# Mean nearest-neighbour distance and formation energy of crystals of space group Cmmm that contain tungsten: calculated values

The table lists the mean nearest-neighbour distance and formation energy of 15 crystals of space group Cmmm that contain tungsten, which I calculated with PET-OMAD-S in UPET.

| crystal | mean nearest-neighbour distance (Å) | formation energy (eV/atom) |
|---|---|---|
| W2Si3Ge | 2.6034 | -0.32 |
| AlW | 2.6898 | 0.03 |
| TaW3Si8 | 2.6147 | -0.45 |
| TaWSi4 | 2.6414 | -0.46 |
| W5Mo | 2.7258 | 0.00 |
| TiW | 2.7136 | -0.01 |
| Ta5W | 2.7821 | -0.02 |
| TaWAs4 | 2.7143 | -0.03 |
| NbAl6W | 2.6689 | -0.28 |
| NbWSi4 | 2.6408 | -0.50 |
| TaNbW2Si8 | 2.6382 | -0.48 |
| VW3 | 2.6462 | -0.04 |
| NbW5 | 2.7301 | -0.03 |
| TaWSi2Ge2 | 2.6715 | -0.28 |
| VWSi4 | 2.5595 | -0.50 |

Most crystals with a larger mean nearest-neighbour distance also have a higher formation energy. One exception is NbW5: its mean nearest-neighbour distance is larger than that of AlW (2.7301 Å against 2.6898 Å), yet its formation energy is lower (-0.03 eV/atom against 0.03 eV/atom). The 7 crystals that contain silicon have a mean formation energy of -0.43 eV/atom, the others one of -0.05 eV/atom. The mean nearest-neighbour distance hardly separates NbWSi4 (2.6408 Å) from VW3 (2.6462 Å), but the formation energy does, at -0.50 eV/atom and -0.04 eV/atom.